**Crystals that contain niobium: volume per atom, formation energy and density**

This section reports volume per atom, formation energy and density of 19 crystals that contain niobium, computed with PBEsol in SIESTA. The results say nothing about whether every crystal listed can be produced. Some of them exist only on paper.

| crystal | structure | volume per atom (Å³) | formation energy (eV/atom) | density (g/cm³) |
|---|---|---|---|---|
| TaNbBi2 | C2 | 22.719 | 0.4499 | 12.64 |
| ZrTa8Nb | P-1 | 18.065 | 0.0532 | 15.00 |
| Nb4Co7Cu | P2/m | 12.370 | −0.1580 | 9.48 |
| Nb3Sn | Pm-3n | 18.338 | −0.1943 | 9.00 |
| Ta2NbAlCo8 | C2/m | 11.938 | −0.2952 | 11.05 |
| Nb4CoSi | P4/mcc | 15.681 | −0.3950 | 8.09 |
| NbCo2NiSi2 | Pmn2_1 | 12.037 | −0.5897 | 7.49 |
| Zr4TaNbW2C8 | P-1 | 11.560 | −0.7071 | 9.90 |
| Nb6C5 | C2/m | 12.004 | −0.7185 | 7.77 |
| K2NaNb3Se9 | P3m1 | 26.979 | −0.7871 | 4.48 |
| HfNbMo2N4 | P3m1 | 10.425 | −1.1572 | 10.34 |
| Ta3Nb3S4O4 | Pm | 16.280 | −1.5837 | 7.39 |
| ZrHfTi2NbN5 | Imm2 | 10.599 | −1.9947 | 8.28 |
| NbSF2 | P4/mmm | 19.333 | −2.1325 | 3.50 |
| RbNb4O5F | P4/mmm | 13.235 | −2.4999 | 6.34 |
| Sr2LaNbO6 | P4/mmm | 15.886 | −2.8618 | 5.26 |
| Ba3SrNb2O9 | P-3m1 | 15.486 | −3.1322 | 5.93 |
| Ti3NbO8 | C2/m | 10.707 | −3.1785 | 4.71 |
| LaLuTaNbO8 | P2 | 12.663 | −3.3281 | 7.82 |

In general, the formation energy is higher where the density is higher. The relation is a tendency, not a rule. A counterexample is LaLuTaNbO8 against K2NaNb3Se9: its density is higher (7.82 g/cm³ against 4.48 g/cm³), but its formation energy of −3.3281 eV/atom is lower than the −0.7871 eV/atom of K2NaNb3Se9.